### Results for films with (10-10) faces that contain sulfur: band gap, work function and surface energy

Calculations with PBE in Quantum ESPRESSO 7.5 gave the band gap, work function and surface energy shown below for 7 films with (10-10) faces that contain sulfur.

| crystal | crystal structure | film | band gap (eV) | work function (eV) | surface energy (J/m²) |
|---|---|---|---|---|---|
| Hf2S(10-10) | P6_3/mmc | 5.9 Å | 0.00 | 4.0 | 2.014 |
| Hf3As2S3(10-10) | P-62m | 12.4 Å | 0.00 | 4.4 | 1.289 |
| NaNbS2(10-10) | P6_3/mmc | 14.8 Å | 0.00 | 4.2 | 1.194 |
| TiS(10-10) | NiAs type | 11.3 Å | 0.00 | 4.0 | 1.038 |
| TiFeS2(10-10) | P-3m1 | 5.8 Å | 0.00 | 4.5 | 0.569 |
| NiS(10-10) | NiAs type | 6.0 Å | 0.00 | 5.4 | 0.341 |
| BaTaS3(10-10) | P6_3/mmc | 18.0 Å | 0.00 | 3.0 | 0.221 |

The extremes of surface energy are 2.014 J/m² for Hf2S(10-10) and 0.221 J/m² for BaTaS3(10-10). In this table, the surface energy and the work function show no clear relation.